Calculated values of density of states near the Fermi level, c-axis product of resistivity and mean free path, mean nearest-neighbour distance and density for crystals that contain tungsten

We calculated the density of states near the Fermi level, c-axis product of resistivity and mean free path, mean nearest-neighbour distance and density of 14 crystals that contain tungsten with PBEsol, running VASP, and the values are set out in the table below.

\begin{tabular}{lrrrrr}
\hline
crystal & structure & DOS within 0.2 eV of the Fermi level (states/eV per atom) & c-axis product of resistivity and mean free path (×10⁻¹⁶ Ω m²) & mean nearest-neighbour distance (Å) & density (g/cm³) \\
\hline
AlWPC & P3m1 & 0.535 & 5.17 & 2.103 & 7.027 \\
CoWSi2Ge2 & P4/mmm & 0.311 & 22.06 & 2.506 & 9.188 \\
VWGe4 & P4/mmm & 0.377 & 41.71 & 2.644 & 9.962 \\
TaWMoP3 & P-6 & 0.322 & 16.88 & 2.458 & 10.473 \\
WMoSi & R3m & 1.048 & 7.27 & 2.658 & 11.511 \\
RuWN2 & P3m1 & 0.563 & 9.28 & 2.005 & 11.627 \\
VWN & P4/nmm & 0.440 & 48.89 & 2.093 & 12.623 \\
TaWMoC3 & R3 & 0.439 & 11.40 & 2.197 & 12.985 \\
TiW2 & CdI2 type & 1.045 & 7.19 & 2.708 & 14.738 \\
Ta3WC2 & P3m1 & 0.299 & 13.59 & 2.156 & 15.640 \\
NbW2 & CdI2 type & 0.443 & 8.11 & 2.756 & 15.758 \\
TiW3 & P4/mmm & 0.682 & 7.44 & 2.720 & 15.990 \\
TaW2 & CdI2 type & 0.431 & 8.45 & 2.754 & 18.710 \\
TaW3 & P4/mmm & 0.365 & 8.94 & 2.748 & 18.870 \\
\hline
\end{tabular}

The values of the c-axis product of resistivity and mean free path spanned the range between AlWPC, with 5.17 ×10⁻¹⁶ Ω m², and VWN, with 48.89 ×10⁻¹⁶ Ω m². Where the density of states near the Fermi level was higher, the c-axis product of resistivity and mean free path was mostly smaller. This did not hold for VWN and Ta3WC2. The density of states near the Fermi level of VWN was higher (0.440 states/eV per atom against 0.299 states/eV per atom), while its c-axis product of resistivity and mean free path was larger (48.89 ×10⁻¹⁶ Ω m² against 13.59 ×10⁻¹⁶ Ω m²). A similar density of states near the Fermi level did not mean a similar c-axis product of resistivity and mean free path. The crystals VWN and TaWMoC3 had a density of states near the Fermi level of 0.440 states/eV per atom and 0.439 states/eV per atom, but a c-axis product of resistivity and mean free path of 48.89 ×10⁻¹⁶ Ω m² and 11.40 ×10⁻¹⁶ Ω m².